**A table of transverse speed of sound, longitudinal speed of sound and volume per atom for crystals that contain oxygen**

What this table holds is the transverse speed of sound, longitudinal speed of sound and volume per atom of 13 crystals that contain oxygen. None of it is measured: every value comes from SevenNet-l3i5 calculations run in SevenNet. These calculations don't tell us whether all of these crystals can actually be made, and some of them exist only on paper.

\begin{tabular}{lrrrr}
\hline
crystal & structure & transverse speed of sound (km/s) & longitudinal speed of sound (km/s) & volume per atom (Å³) \\
\hline
Ba5Se4O & I4/mmm & 1.9 & 3.51 & 34.56 \\
LuTaO4 & Pmn2\_1 & 2.0 & 4.98 & 21.32 \\
Lu2O3 & P-4m2 & 2.2 & 4.54 & 14.72 \\
La2FeSiO6 & P-1 & 2.4 & 5.55 & 11.65 \\
MgZn5Cd2O8 & Pm & 2.4 & 5.45 & 13.42 \\
SrTa2PbO6 & Fm-3m & 2.7 & 5.43 & 13.60 \\
AlInCu2O4 & C2/m & 3.0 & 6.18 & 12.18 \\
NbAsO5 & Cc & 3.1 & 4.78 & 12.63 \\
TaAlPb2O6 & Pmm2 & 3.2 & 5.60 & 12.59 \\
Mg4Cd3O7 & R-3m & 3.4 & 6.38 & 11.30 \\
ZrTiSi2N4O2 & P1 & 3.5 & 7.01 & 14.93 \\
Zr2GeSnO8 & Immm & 3.9 & 7.35 & 12.26 \\
Si2GeSnO8 & Pm & 5.0 & 8.74 & 9.48 \\
\hline
\end{tabular}

- If you run down the column, Ba5Se4O has the largest volume per atom at 34.56 Å³, and Si2GeSnO8 has the smallest at 9.48 Å³.
- On the whole, the higher the longitudinal speed of sound, the smaller the volume per atom, as a rule rather than without fail.
- An exception is ZrTiSi2N4O2: its longitudinal speed of sound is higher than that of La2FeSiO6 (7.01 km/s against 5.55 km/s), yet its volume per atom is larger (14.93 Å³ against 11.65 Å³).